Let's look at 9 oxygen vacancies in crystals that contain oxygen. We use MACE 0.3.16 with MACE-MPA-0 to calculate their maximum shift of a host atom, defect formation energy and outward shift of the neighbours, and the table sums them up.

| crystal | crystal structure | defect | max. shift of a host atom (Å) | defect formation energy (eV) | mean outward shift of neighbours (Å) |
|---|---|---|---|---|---|
| TiSiO4 | C2/m | O vacancy (next to 3 Si), cell of 35 atoms | 1.121 | 3.1 | 0.23 |
| ZnCdSiO4 | I2_12_12_1 | O vacancy (site 1 of 2), cell of 27 atoms | 0.572 | 4.9 | −0.06 |
| Mg2ZnCdO4 | Cm | O vacancy (site 2 of 8), cell of 31 atoms | 0.490 | 4.4 | −0.03 |
| KLi4NbO5 | P-1 | O vacancy (site 3 of 5), cell of 43 atoms | 0.410 | 5.6 | 0.19 |
| Ba2HfTiO6 | Amm2 | O vacancy (next to 1 Ti), cell of 29 atoms | 0.378 | 5.2 | 0.37 |
| AlCuO2 | P6_3/mmc | O vacancy, cell of 31 atoms | 0.354 | 6.1 | −0.07 |
| ZnCdO2 | P-4m2 | O vacancy, −2.4% biaxial strain in the (001) plane, cell of 31 atoms | 0.338 | 3.2 | −0.06 |
| ZrHf2TiO8 | Pm | O vacancy (next to 1 Hf and 2 Zr), cell of 23 atoms | 0.328 | 5.0 | 0.19 |
| YAlIn2O6 | R3 | O vacancy (site 2 of 2), cell of 39 atoms | 0.310 | 4.7 | 0.04 |

Knowing the defect formation energy of a crystal here tells us little about its maximum shift of a host atom. The O vacancy in AlCuO2 has the highest defect formation energy in the table, 6.1 eV, and the O vacancy in TiSiO4 has the lowest, 3.1 eV. The defects are neutral, and their energies are for atoms exchanged with the pure elements.